r2SCAN calculations in VASP 6.6.1 gave the densities of states near the Fermi level listed here for 9 crystals that contain silver. The crystal structures had been relaxed with rev-vdW-DF2 beforehand. The mean atomic mass needed no calculation beyond the formula.

| crystal | structure | DOS within 0.2 eV of the Fermi level (states/eV per atom) | mean atomic mass (u) |
|---|---|---|---|
| GaAgTe2 | R3m | 0.53 | 108 |
| AgInTe2 | R3m | 0.43 | 119 |
| CuAgSn2 | P4mm | 0.41 | 102 |
| In2CuAg | P4mm | 0.37 | 100 |
| AlAgTe2 | R3m | 0.35 | 98 |
| Al2CuAg | P4mm | 0.33 | 56 |
| Ag4NCl | P-6m2 | 0.21 | 80 |
| InAgB2C2 | P-3m1 | 0.18 | 45 |
| CuAgB2C2 | P-3m1 | 0.15 | 36 |

The density of states near the Fermi level ranged from 0.15 states/eV per atom for CuAgB2C2 to 0.53 states/eV per atom for GaAgTe2. A tendency showed between density of states near the Fermi level and mean atomic mass: the two mostly rose together. GaAgTe2 and AgInTe2 did not fit the tendency. GaAgTe2 had the higher density of states near the Fermi level, 0.53 states/eV per atom against 0.43 states/eV per atom, and still the lower mean atomic mass, 108 u against 119 u. The 3 crystals that contain tellurium had a mean density of states near the Fermi level of 0.44 states/eV per atom, the others one of 0.28 states/eV per atom.